For 9 crystals that contain ruthenium the table gives mean nearest-neighbour distance, minimum optical phonon frequency and maximum zone-centre phonon frequency without LO shift. The numbers were calculated with MACE-MPA-0, run in MACE 0.3.16. No calculation is needed for the mean atomic mass, since the formula fixes it.

| crystal | mean nearest-neighbour distance (Å) | mean atomic mass (u) | min. optical phonon at Γ (cm⁻¹) | max. phonon at Γ, no LO shift (cm⁻¹) |
|---|---|---|---|---|
| HfRuPb2O6 (I4/m) | 2.156 | 79.00 | −43.6 | 721 |
| SrTiRuPbO6 (P4mm) | 2.130 | 53.98 | −63.5 | 647 |
| Ba2RuBO6 (Fm-3m) | 2.045 | 48.25 | −710.0 | 566 |
| RuMoN2 (R-3m) | 2.156 | 56.26 | −327.1 | 338 |
| Ni3RuSi8 (P4/mmm) | 2.363 | 41.82 | 84.8 | 337 |
| Co2NiRu (P-6m2) | 2.514 | 69.41 | 104.4 | 235 |
| Co2RhRu (P4/mmm) | 2.594 | 80.46 | 115.0 | 221 |
| NiRu2 (I4/mmm) | 2.631 | 86.94 | 148.7 | 216 |
| PdRuGe (P4/nmm) | 2.464 | 93.37 | 44.1 | 212 |

A higher minimum optical phonon frequency usually comes with a larger mean nearest-neighbour distance here, with some exceptions. SrTiRuPbO6 breaks this: its minimum optical phonon frequency is higher than that of RuMoN2, −63.5 cm⁻¹ against −327.1 cm⁻¹, yet its mean nearest-neighbour distance is smaller, 2.130 Å against 2.156 Å.

The 3 crystals that contain oxygen have a mean minimum optical phonon frequency of −272.4 cm⁻¹. For the others it is 28.3 cm⁻¹. The highest minimum optical phonon frequency belongs to NiRu2, at 148.7 cm⁻¹, and the lowest minimum optical phonon frequency to Ba2RuBO6, at −710.0 cm⁻¹.

In this table, a negative phonon frequency stands for an imaginary one. An imaginary frequency means the structure is not stable in this form.